Here we compare 13 crystals of space group Pmm2 that contain nitrogen by their lattice parameter a, product of resistivity and mean free path and minimum optical phonon frequency. All values come from calculations with PBEsol in the unnamed code.

| crystal | a (Å) | resistivity × mean free path (×10⁻¹⁶ Ω m²) | min. optical phonon at Γ (cm⁻¹) |
|---|---|---|---|
| NbVN2 | 2.750 | 50.40 | 263.67 |
| VMoN2 | 2.719 | 8.65 | 236.37 |
| TiNbN2 | 2.767 | 10.76 | 223.08 |
| NbMoN2 | 2.835 | 10.58 | 202.82 |
| TaMoN2 | 2.846 | 11.10 | 175.70 |
| TaWCN | 2.844 | 59.26 | 172.67 |
| TaNbCN | 2.850 | 10.01 | 169.10 |
| HfNbN2 | 2.866 | 11.29 | 163.65 |
| TiTaCN | 2.783 | 9.12 | 133.59 |
| WMoSiN | 2.781 | 14.31 | 130.20 |
| GaSbAsN | 3.512 | 25.10 | 83.60 |
| GaInAsN | 3.537 | 27.11 | 77.31 |
| AlAsPN | 3.310 | 22.05 | -224.97 |

Of all entries, NbVN2 has the highest minimum optical phonon frequency, at 263.67 cm⁻¹, and AlAsPN the lowest minimum optical phonon frequency, at -224.97 cm⁻¹. When we move to crystals whose lattice parameter a is larger, the minimum optical phonon frequency mostly becomes lower.

The tendency does not hold for TaMoN2 and WMoSiN. Although TaMoN2 has a larger lattice parameter a (2.846 Å against 2.781 Å), its minimum optical phonon frequency is higher than that of WMoSiN (175.70 cm⁻¹ against 130.20 cm⁻¹). The 3 crystals that contain arsenic have a mean minimum optical phonon frequency of -21.35 cm⁻¹, the others a mean of 187.09 cm⁻¹. When one element moves down its group and the rest stays the same, the minimum optical phonon frequency decreases each time: VMoN2 236.37 cm⁻¹, NbMoN2 202.82 cm⁻¹, TaMoN2 175.70 cm⁻¹. We write imaginary phonon frequencies as negative values in the table. When one appears, the structure is not stable in the form shown.